Calculated density of states near the Fermi level, volume per atom and bulk modulus of crystals of three elements

We look at 8 crystals of three elements. The table gives their density of states near the Fermi level, volume per atom and bulk modulus. The values were calculated in VASP with PBEsol.

```
crystal,structure,DOS within 0.2 eV of the Fermi level (states/eV per atom),volume per atom (Å³),bulk modulus (GPa)
MoSiGe,I4mm,0.13,14.061,197
SiGeSn2,R3m,0.20,27.958,57
Si5Sn2C,P-42m,0.33,20.017,85
Sc2CoSn,P4/mmm,0.60,18.325,92
ScGaPd2,Heusler,0.49,15.608,146
Zr2TaP3,I4/mmm,0.52,17.148,162
TaVGe,P3m1,0.69,16.049,168
Ga2FeAu,P4/mmm,0.49,13.983,150
```

MoSiGe has the highest bulk modulus in the table, 197 GPa. The lowest bulk modulus belongs to SiGeSn2, with 57 GPa. The bulk modulus and the volume per atom mostly move in opposite ways. A crystal with a higher bulk modulus usually has a smaller volume per atom. The trend fails for Zr2TaP3 and ScGaPd2. Their bulk modulus values are 162 GPa and 146 GPa. Their volume per atom values are 17.148 Å³ and 15.608 Å³. The volume per atom of Zr2TaP3 is larger, although its bulk modulus is higher. Split the table in two. The 3 crystals that contain tin have a mean bulk modulus of 78 GPa. The rest have 165 GPa.